The table lists the electron affinity, minimum direct gap and ionisation energy of 16 films with (100) faces, calculated with PBEsol in Quantum ESPRESSO 7.5.

| crystal | crystal structure | film | electron affinity (eV) | minimum direct gap (eV) | ionisation energy (eV) |
|---|---|---|---|---|---|
| LaGaO3(100) | Pnma | 11.0 Å | 3.3 | 2.76 | 6.00 |
| HfO2(100) | rutile | 4.8 Å | 3.3 | 4.53 | 7.65 |
| GaAlN2(100) | Pmn2_1 | 7.9 Å | 3.6 | 2.23 | 5.79 |
| YTeF(100) | P4/nmm | 12.2 Å | 3.7 | 0.79 | 4.50 |
| Zn3CdHgSe5(100) | Imm2 | 4.1 Å | 3.8 | 1.69 | 5.45 |
| Ta2O5(100) | Pmmn | 5.8 Å | 3.8 | 2.81 | 6.13 |
| YNbO4(100) | P2_1 | 5.1 Å | 4.0 | 2.88 | 6.79 |
| AlInO3(100) | C2/m | 12.6 Å | 4.2 | 2.62 | 6.70 |
| ZnCd2SeS2(100) | I-4m2 | 8.1 Å | 4.2 | 1.50 | 5.71 |
| TiGeO4(100) | Imm2 | 7.4 Å | 4.3 | 3.72 | 7.95 |
| MgZnCdO3(100) | Imm2 | 6.7 Å | 4.5 | 1.10 | 5.58 |
| Zr3Se2O4(100) | – | 8 Å, Se at the surface | 4.6 | 1.97 | 6.43 |
| InHO2(100) | Pmn2_1 | 6.6 Å | 5.0 | 1.86 | 6.76 |
| RuPbO4(100) | P-42_1m | 4.7 Å | 5.2 | 0.28 | 5.42 |
| Al5As4P(100) | Imm2 | 6.0 Å | 5.2 | 0.51 | 5.39 |
| HfSnO4(100) | Cmmm | 6.8 Å | 5.9 | 1.82 | 7.73 |

Crystals with a higher ionisation energy mostly have a larger minimum direct gap. HfSnO4(100) and Ta2O5(100) go against it. Although the ionisation energy of HfSnO4(100) (7.73 eV) is higher than that of Ta2O5(100) (6.13 eV), its minimum direct gap (1.82 eV) is smaller than the 2.81 eV of Ta2O5(100). The ionisation energy of HfO2(100), 7.65 eV, is close to that of HfSnO4(100), 7.73 eV. The minimum direct gap is not: 4.53 eV for HfO2(100), 1.82 eV for HfSnO4(100). The 11 crystals that contain oxygen have a mean ionisation energy of 6.65 eV, the others one of 5.37 eV.